The table lists outward shift of the neighbours and maximum shift of a host atom for 9 point defects in crystals that contain germanium. All values were calculated with PET-OMat-S+D3(BJ) in UPET.

```
crystal,crystal structure,defect,mean outward shift of neighbours (Å),max. shift of a host atom (Å)
TiPtGe,half-Heusler,"Ge-on-Pt antisite, cell of 24 atoms",0.04,0.1
SiGeO4,I4_1md,"Si-on-Ge antisite, cell of 48 atoms",-0.07,0.1
Ge3Sn3N8,Pm,"N vacancy (site 5 of 8), cell of 27 atoms",-0.05,0.1
Ge5Sn3,P3m1,"Sn-on-Ge antisite (site 4 of 5), cell of 32 atoms",0.11,0.1
Si3Ge3N8,R3,"Ge vacancy, cell of 27 atoms",0.01,0.1
GeSnO4,Pmn2_1,"O vacancy (next to 3 Ge), cell of 23 atoms",0.01,0.2
Ba3Ge4,Cmmm,"Ge vacancy (site 1 of 4), cell of 27 atoms",-0.14,0.2
InCuGeSe4,I-4,"Cu-on-In antisite, cell of 35 atoms",-0.22,0.2
Mg2GeSnO6,R3,"Ge vacancy, cell of 39 atoms",0.24,0.3
```

Here the outward shift of the neighbours says little about the maximum shift of a host atom. No clear trend is seen.